### Data for films with (110) faces: calculated electron affinity, ionisation energy and band gap

We calculated the electron affinity, ionisation energy and band gap of 6 films with (110) faces with optB88-vdW. The calculations were run in SIESTA, and the results are collected in the table below. The crystal structures were relaxed beforehand with PBE, a different method from the one used for the values here.

```json
[
  {"crystal": "ScAuGe(110)", "crystal structure": "half-Heusler", "film": "4.4 Å", "electron affinity (eV)": 3.7, "ionisation energy (eV)": 4.084, "band gap (eV)": 0.403},
  {"crystal": "Ca3BN3(110)", "crystal structure": "P4/mmm", "film": "10.1 Å", "electron affinity (eV)": 1.8, "ionisation energy (eV)": 2.662, "band gap (eV)": 0.899},
  {"crystal": "HgTe(110)", "crystal structure": "zinc blende", "film": "4.7 Å", "electron affinity (eV)": 3.7, "ionisation energy (eV)": 5.299, "band gap (eV)": 1.561},
  {"crystal": "SiC(110)", "crystal structure": "zinc blende", "film": "6.2 Å, H-capped", "electron affinity (eV)": 2.8, "ionisation energy (eV)": 5.408, "band gap (eV)": 2.641},
  {"crystal": "SiO2(110)", "crystal structure": "I-4", "film": "6.3 Å", "electron affinity (eV)": 4.8, "ionisation energy (eV)": 8.325, "band gap (eV)": 3.494},
  {"crystal": "SiGeO4(110)", "crystal structure": "C222_1", "film": "15.2 Å", "electron affinity (eV)": 4.4, "ionisation energy (eV)": 8.397, "band gap (eV)": 4.025}
]
```

The electron affinity and the ionisation energy tend to go together here. Where the electron affinity is larger, the ionisation energy is mostly higher as well. ScAuGe(110) and SiC(110) show an exception. The electron affinity is larger for ScAuGe(110) (3.7 eV, against 2.8 eV for SiC(110)), yet the ionisation energy of ScAuGe(110) is lower: 4.084 eV against 5.408 eV.

Of the crystals listed, SiO2(110) has the largest electron affinity, at 4.8 eV, and Ca3BN3(110) has the smallest electron affinity, at 1.8 eV. A mean electron affinity of 4.0 eV is found for the 3 crystals that contain silicon, against 3.1 eV for all other crystals in the table.